## Computed density, volume per atom, Fermi velocity and formation energy for crystals that contain copper

For 10 crystals that contain copper, the density, volume per atom, Fermi velocity and formation energy were calculated with rev-vdW-DF2 in VASP 6.6.1 and are given below.

| crystal | density (g/cm³) | volume per atom (Å³) | mean Fermi velocity (×10⁵ m/s) | formation energy (eV/atom) |
|---|---|---|---|---|
| MgCuO2 (Amm2) | 4.8 | 10.431 | 3.3 | -1.64 |
| GaCuO2 (P4mm) | 5.4 | 12.635 | 5.2 | -0.88 |
| Cu2AgPt (I4/mmm) | 12.8 | 13.974 | 8.7 | -0.05 |
| CuS (rock salt) | 5.5 | 14.405 | 7.5 | -0.22 |
| InCuAu2 (Pmmm) | 13.9 | 17.138 | 11.3 | -0.07 |
| CuTe (rock salt) | 7.8 | 20.417 | 9.1 | 0.01 |
| CuSe (zinc blende) | 5.8 | 20.460 | 5.2 | -0.11 |
| GaCuTeSe (I4mm) | 6.9 | 20.504 | 6.7 | -0.13 |
| CuAgSn2 (P4mm) | 8.3 | 20.535 | 8.8 | 0.07 |
| CuCl2 (C2/m) | 3.5 | 21.433 | 1.7 | -0.64 |

Crystals with a higher density tend to have a higher formation energy as well. InCuAu2 and CuTe do not follow this: InCuAu2 has the higher density (13.9 g/cm³ against 7.8 g/cm³), but its formation energy is lower (-0.07 eV/atom against 0.01 eV/atom). Of all entries, the formation energy is highest for CuAgSn2, at 0.07 eV/atom, and lowest for MgCuO2, at -1.64 eV/atom.